Using the unnamed code at the PBEsol level, the mean nearest-neighbour distance, net spin moment per atom and density were worked out for 9 crystals that contain cobalt, as the table shows. The average atomic mass came from the formula alone, not from the calculations.

| crystal | structure | mean nearest-neighbour distance (Å) | net moment per atom (μB) | mean atomic mass (u) | density (g/cm³) |
|---|---|---|---|---|---|
| CoHg3O4 | Pm | 1.98 | 0.00 | 91 | 9.672 |
| TiIn2Co5N2 | I4/mmm | 2.08 | 0.49 | 60 | 8.662 |
| GaCo3Ge2 | P6/mmm | 2.39 | 0.11 | 65 | 8.075 |
| Fe6Co5Ni | Cmmm | 2.42 | 2.14 | 57 | 8.669 |
| Fe2Co3Pt | Pmm2 | 2.45 | 1.73 | 81 | 11.531 |
| TiTaAl3Co6Ni | Pmm2 | 2.46 | 0.28 | 60 | 8.308 |
| LaYCo4Au4As4 | Pm | 2.50 | 0.08 | 111 | 10.991 |
| CoRh | Amm2 | 2.51 | 0.97 | 81 | 11.091 |
| Al2CoPd6 | Cm | 2.57 | 0.25 | 83 | 9.936 |

Broadly, the crystals with the higher mean atomic masses were those with the smaller net spin moments per atom. A counterexample came from Fe2Co3Pt and TiTaAl3Co6Ni: with 81 u the mean atomic mass of Fe2Co3Pt was higher than the 60 u of TiTaAl3Co6Ni, but its net spin moment per atom of 1.73 μB was larger than 0.28 μB.